Density, mean nearest-neighbour distance and maximum zone-centre phonon frequency without LO shift computed for crystals that contain silicon

For 14 crystals that contain silicon, the table reports the density, mean nearest-neighbour distance and maximum zone-centre phonon frequency without LO shift, computed at the MACE-MPA-0 level in MACE.

| crystal | structure | density (g/cm³) | mean nearest-neighbour distance (Å) | max. phonon at Γ, no LO shift (cm⁻¹) |
|---|---|---|---|---|
| MgSiN2 | P3m1 | 3.0 | 1.792 | 1021.52 |
| Zr3Si3N8 | C2 | 4.6 | 1.813 | 761.23 |
| Mg2Cd2SiGeO8 | Imm2 | 5.2 | 1.868 | 763.13 |
| Zn3CdSiSnO8 | R3m | 5.9 | 1.915 | 721.63 |
| SiSnS4 | F-43m | 1.5 | 2.196 | 391.72 |
| Li2ZnSiSe2S2 | C2 | 3.2 | 2.287 | 474.40 |
| CoPdSi2 | P2_1/m | 7.0 | 2.316 | 353.42 |
| CoSi2 | fluorite | 4.9 | 2.329 | 315.62 |
| BaHfIr6Si4 | P6/mmm | 13.1 | 2.557 | 465.27 |
| Hf2TiVSi4 | Pmmm | 7.6 | 2.582 | 362.35 |
| HfTa2Si6 | C222 | 8.7 | 2.594 | 370.88 |
| MoSiGe | Cmcm | 7.5 | 2.625 | 339.50 |
| TaW2Si5Ge | Cm | 10.0 | 2.632 | 372.09 |
| Cs2Sr8Si3S5 | Fmm2 | 3.4 | 2.879 | 365.88 |

Crystals with a higher maximum zone-centre phonon frequency without LO shift tend to have a smaller mean nearest-neighbour distance, although the relation is not strict. The tendency does not hold for TaW2Si5Ge and CoSi2. Although the maximum zone-centre phonon frequency without LO shift of TaW2Si5Ge is higher (372.09 cm⁻¹ compared with 315.62 cm⁻¹), its mean nearest-neighbour distance, 2.632 Å, is larger than that of CoSi2, 2.329 Å.